The table lists the static permittivity and band gap of 11 crystals of two elements, all calculated with PBE+D3 in VASP 6.6.1. The band gaps from PBE+D3 were expected to be smaller than measured ones, as is usual for this method.

| crystal | structure | static relative permittivity | band gap (eV) |
|---|---|---|---|
| GaP | zinc blende | 12.7 | 1.618 |
| MgTe | wurtzite | 7.8 | 2.536 |
| NaI | rock salt | 7.6 | 3.737 |
| NaBr | rock salt | 7.1 | 4.191 |
| AlN | rock salt | 18.3 | 4.584 |
| NaCl | rock salt | 6.4 | 5.098 |
| BeCl2 | CdI2 type | 71.3 | 5.822 |
| MgF2 | fluorite | 10.1 | 6.285 |
| BeCl2 | Ibam | 3.5 | 6.518 |
| SrF2 | fluorite | 7.3 | 6.824 |
| CaF2 | fluorite | 8.1 | 7.194 |

In this set of crystals, the band gap gave no clear indication of the static permittivity. The band gap decreased at every step down the group in the series NaCl 5.098 eV, NaBr 4.191 eV, NaI 3.737 eV.